# Crystals that contain sulfur: effective electron mass, effective hole mass and minimum direct gap

This table lists the effective electron mass, effective hole mass and minimum direct gap of 18 crystals that contain sulfur, which I calculated with GLLB-SC in GPAW 26.7.0. I took the crystal structures as relaxed with PBE and did not relax them again. The mean atomic mass is not a result of the calculations. It follows directly from each formula.

\begin{tabular}{lrrrrr}
\hline
crystal & structure & mean atomic mass (u) & electron mass (mₑ) & hole mass (mₑ) & minimum direct gap (eV) \\
\hline
SnPbTeS & R3m & 121.4 & 0.157 & 0.1 & 0.715 \\
CaPbS2 & P4/mmm & 77.8 & 0.189 & 0.2 & 1.430 \\
Mg3Hg3Se5S & Cm & 91.8 & 0.094 & 0.3 & 1.062 \\
CaCdHg6S8 & P-42m & 100.8 & 0.100 & 0.3 & 0.947 \\
Ge3TeSeS & P3m1 & 76.1 & 0.291 & 0.3 & 0.982 \\
MgHgS2 & R3m & 72.3 & 0.161 & 0.4 & 1.757 \\
CdS & P6\_3mc & 72.2 & 0.168 & 0.4 & 2.270 \\
Mg3Zn3TeSe3S2 & P31m & 58.1 & 0.168 & 0.5 & 2.864 \\
MgZn3SeS3 & Pm & 49.4 & 0.199 & 0.5 & 3.347 \\
Mg3HgS4 & P3m1 & 50.2 & 0.275 & 0.6 & 2.523 \\
Mg2ZrTiS6 & R3 & 38.0 & 1.566 & 0.7 & 2.365 \\
Hf3PtS8 & R-3m & 82.3 & 0.429 & 0.7 & 1.359 \\
AlCuS2 & I-42d & 38.7 & 0.239 & 0.7 & 3.622 \\
HgPbS2 & R3m & 118.0 & 0.236 & 0.8 & 1.647 \\
CdPbSeS & P3m1 & 107.7 & 0.311 & 1.0 & 2.304 \\
ZrSn3S8 & R-3m & 58.7 & 0.479 & 1.1 & 1.789 \\
PtSn3S8 & R-3m & 67.3 & 0.551 & 1.5 & 2.021 \\
PtPb3S8 & R-3m & 89.4 & 0.654 & 1.7 & 0.761 \\
\hline
\end{tabular}

Most crystals with a larger effective hole mass also come out with a larger effective electron mass. Against this tendency, the effective electron mass of Mg3Zn3TeSe3S2 (0.168 mₑ) is smaller than that of Ge3TeSeS (0.291 mₑ), although Mg3Zn3TeSe3S2 has a larger effective hole mass (0.5 mₑ against 0.3 mₑ).